Table of elastic constant C33 and formation energy for crystals that contain platinum

Calculations with PET-OMat-S in UPET were carried out for 6 crystals that contain platinum, and the resulting elastic constant C33 and formation energy are collected below.

| crystal | structure | C33 (GPa) | formation energy (eV/atom) |
|---|---|---|---|
| Cd3CoAgPt3 | P4mm | 149.64 | -0.0040 |
| MnFe4Co2Pt | P4/mmm | 255.20 | -0.0048 |
| CoNi9Pt2 | P4/mmm | 280.54 | -0.0432 |
| Co3Cu3Pt2 | P4mm | 231.94 | -0.0621 |
| CoNiPtSi3 | R3m | 145.22 | -0.3602 |
| Al6NiPt3 | P3m1 | 278.21 | -0.8916 |

No consistent tendency linking the formation energy to the elastic constant C33 is observed in the table. A mean formation energy of -0.4317 eV/atom is obtained for the 3 crystals that contain nickel, compared with -0.0236 eV/atom for the rest. The highest formation energy in the table is found for Cd3CoAgPt3 (-0.0040 eV/atom), the lowest for Al6NiPt3 (-0.8916 eV/atom).